**Crystals of the NiAs type: mean nearest-neighbour distance, lattice parameter c and Debye temperature**

Listed below are 7 crystals of the NiAs type with their mean nearest-neighbour distance, lattice parameter c and Debye temperature, as obtained from r2SCAN+rVV10 calculations in VASP.

```
crystal  mean nearest-neighbour distance (Å)  c (Å)  elastic Debye temperature (K)
PbS                                    2.990   7.32                          214.2
SnS                                    2.913   7.31                          241.8
ScTe                                   2.942   6.92                          296.1
ScSe                                   2.741   6.59                          395.6
YN                                     2.463   5.96                          547.7
ScS                                    2.621   6.37                          560.6
ScN                                    2.275   5.50                          826.8
```

The Debye temperature ranges from 214.2 K for PbS to 826.8 K for ScN. A tendency is seen for the Debye temperature to be lower where the lattice parameter c is larger. One deviation is found for ScS and YN. The lattice parameter c is 6.37 Å for ScS and 5.96 Å for YN, while the Debye temperature is 560.6 K and 547.7 K, so the Debye temperature of ScS is higher despite its larger lattice parameter c. A mean Debye temperature of 519.8 K is obtained for the 4 crystals that contain scandium, compared with 334.6 K for the others. For the series ScS 560.6 K, ScSe 395.6 K, ScTe 296.1 K, where only one element changes down its group, the Debye temperature is found to decrease monotonically.